### Table: density, mean nearest-neighbour distance and minimum direct gap for crystals of two elements

For 9 crystals of two elements we calculated the density, mean nearest-neighbour distance and minimum direct gap with WC in SIESTA 5.4.2, and the results are in the table below. The mean atomic mass is not a calculated result. It follows directly from the formula.

| crystal | structure | density (g/cm³) | mean nearest-neighbour distance (Å) | mean atomic mass (u) | minimum direct gap (eV) |
|---|---|---|---|---|---|
| BN | wurtzite | 3.5 | 1.566 | 12.41 | 8.3 |
| NaS | P-62m | 2.0 | 2.533 | 27.52 | 1.6 |
| CdF2 | rutile | 5.6 | 2.197 | 50.14 | 2.8 |
| RbO | P-62m | 4.1 | 2.141 | 50.73 | 2.0 |
| NaBr | rock salt | 3.2 | 2.979 | 51.45 | 4.2 |
| BaS3 | P-42_1m | 4.1 | 2.384 | 58.38 | 1.3 |
| Ta2O5 | Pbam | 6.2 | 1.862 | 63.13 | 2.9 |
| MgTe | NiAs type | 4.8 | 2.981 | 75.95 | 1.9 |
| CdSe2 | Pa-3 | 6.2 | 2.555 | 90.12 | 0.8 |

- There is a rough trend that the mean atomic mass is higher where the density is higher.
- CdF2 and BaS3 go the other way. Although the density of CdF2 (5.6 g/cm³) is higher than that of BaS3 (4.1 g/cm³), the mean atomic mass of CdF2 (50.14 u) is lower than that of BaS3 (58.38 u).
- With a volume per atom of 23.93 Å³ against 14.95 Å³ for CdF2, the atoms of BaS3 are spread out enough to make it the less dense of the two, despite their higher mass.